Using MACE at the MACE-MPA-0 level, we calculated the formation energy and mean nearest-neighbour distance of 6 crystals of space group Immm that contain oxygen. The table summarizes the results. Mean atomic masses follow from the composition and are not outputs of the calculations.

<table>
<tr><th>crystal</th><th>mean atomic mass (u)</th><th>formation energy (eV/atom)</th><th>mean nearest-neighbour distance (Å)</th></tr>
<tr><td>K2PbO2</td><td>63.5</td><td>−1.1444</td><td>2.56</td></tr>
<tr><td>Ba2CuO3</td><td>64.4</td><td>−2.0690</td><td>2.22</td></tr>
<tr><td>Sr2CuO3</td><td>47.8</td><td>−2.2218</td><td>2.16</td></tr>
<tr><td>Ca2CuO3</td><td>31.9</td><td>−2.3084</td><td>2.07</td></tr>
<tr><td>TiNb3O8</td><td>37.9</td><td>−2.7383</td><td>2.01</td></tr>
<tr><td>Pt2RhIrO8</td><td>67.8</td><td>−0.7765</td><td>2.00</td></tr>
</table>

A higher mean atomic mass mostly goes with a higher formation energy. Compared with K2PbO2, Ba2CuO3 has a higher mean atomic mass, 64.4 u against 63.5 u, and nevertheless a lower formation energy, −2.0690 eV/atom against −1.1444 eV/atom. Pt2RhIrO8 has the highest formation energy in the table at −0.7765 eV/atom, while TiNb3O8 has the lowest at −2.7383 eV/atom.